This table holds surface energy and mean nearest-neighbour distance for 9 films with (10-10) faces, each obtained from MEAM calculations run in LAMMPS 22 Jul 2025.

```
crystal	crystal structure	film	surface energy (J/m²)	mean nearest-neighbour distance (Å)
Pt(10-10)	hcp	7.2 Å	1.415	2.6665
NiCu(10-10)	R-3m	5.0 Å	1.590	2.4640
NiPt(10-10)	R-3m	3.8 Å	1.788	2.5157
MgAl(10-10)	R-3m	14.0 Å	0.653	2.8977
AlN(10-10)	wurtzite	10.9 Å	1.612	1.8818
Co(10-10)	P6_3/mmc	8.6 Å	1.986	2.4568
LiMg2(10-10)	R32	7.9 Å	0.667	2.9415
Li5Mg(10-10)	P-62m	4.6 Å	0.384	2.9618
Cu5Pt(10-10)	P-3m1	6.8 Å	1.397	2.5038
```

Crystals with a larger mean nearest-neighbour distance mostly have a lower surface energy. Compare NiPt(10-10) with NiCu(10-10): mean nearest-neighbour distance 2.5157 Å and 2.4640 Å, surface energy 1.788 J/m² and 1.590 J/m². Here the larger mean nearest-neighbour distance comes with the higher surface energy. For the remaining entries the mean surface energy is 1.631 J/m², against 0.568 J/m² for the 3 that contain magnesium. The surface energy ranges from 0.384 J/m² for Li5Mg(10-10) to 1.986 J/m² for Co(10-10).